Calculated maximum shift of a host atom, outward shift of the neighbours and gap between filled and empty levels of point defects in crystals that contain silicon

The following table holds results for 15 point defects in crystals that contain silicon, namely their maximum shift of a host atom, outward shift of the neighbours and gap between filled and empty levels. These were computed with PBE in VASP.

| crystal | crystal structure | defect | max. shift of a host atom (Å) | mean outward shift of neighbours (Å) | gap between filled and empty levels (eV) |
|---|---|---|---|---|---|
| Mg4Si3SnN8 | C2 | Mg-on-Si antisite (site 2 of 2), cell of 32 atoms | 0.31 | 0.275 | 0.00 |
| SiC | I-4m2 | Si-on-C antisite, −1.2% biaxial strain in the (001) plane, cell of 32 atoms | 0.26 | 0.257 | 0.36 |
| Si8Ge7Sn | R3m | Sn-on-Si antisite (site 5 of 8), cell of 48 atoms | 0.18 | 0.178 | 0.12 |
| Mg4SiGeO8 | P3m1 | Ge-on-Mg antisite (site 1 of 2), cell of 28 atoms | 0.20 | 0.150 | 2.10 |
| SiGeSnN4 | Pm | Ge-on-Si antisite (site 1 of 2), cell of 28 atoms | 0.10 | 0.084 | 1.50 |
| CoIrSi2 | P2_1 | Si-on-Co antisite, cell of 32 atoms | 0.32 | 0.037 | 0.00 |
| SiGeN2O | Cm | Ge vacancy, cell of 29 atoms | 0.29 | -0.003 | 0.20 |
| HfSiC2 | R3m | C vacancy (next to 3 Hf and 1 Si), cell of 27 atoms | 0.22 | -0.016 | 0.33 |
| Hf2SiGeO8 | I-4 | Si-on-Hf antisite (site 2 of 2), cell of 24 atoms | 0.34 | -0.037 | 2.68 |
| SiGeSn2O8 | I-4 | Si-on-Sn antisite (8-fold site), cell of 24 atoms | 0.41 | -0.063 | 1.32 |
| Si5Ge7N16 | P1 | N vacancy (site 15 of 16), cell of 27 atoms | 0.24 | -0.102 | 0.00 |
| TiSiO4 | F-43m | O vacancy, cell of 23 atoms | 0.30 | -0.221 | 2.48 |
| SiGe2Sn | Cm | Sn vacancy (site 3 of 3), cell of 23 atoms | 0.58 | -0.278 | 0.00 |
| Si3SnO8 | C2 | O vacancy (site 3 of 4), cell of 23 atoms | 0.60 | -0.334 | 3.12 |
| Si3Ge5Sn2 | I-4m2 | Sn vacancy, cell of 29 atoms | 0.44 | -0.390 | 0.00 |

The maximum shift of a host atom mostly runs against the outward shift of the neighbours, so that a larger outward shift of the neighbours tends to come with a smaller maximum shift of a host atom. This does not hold for the Mg-on-Si antisite in Mg4Si3SnN8 and the C vacancy in HfSiC2. Although the Mg-on-Si antisite in Mg4Si3SnN8 has the larger outward shift of the neighbours of the two (0.275 Å against -0.016 Å), its maximum shift of a host atom is larger, at 0.31 Å against 0.22 Å. Likewise, the Si-on-Co antisite in CoIrSi2 has a larger outward shift of the neighbours than the N vacancy in Si5Ge7N16 (0.037 Å and -0.102 Å), while its maximum shift of a host atom is larger than that of the N vacancy in Si5Ge7N16 (0.32 Å and 0.24 Å). At 0.60 Å, the maximum shift of a host atom of the O vacancy in Si3SnO8 is the largest in this set, while the Ge-on-Si antisite in SiGeSnN4 has the smallest maximum shift of a host atom, 0.10 Å.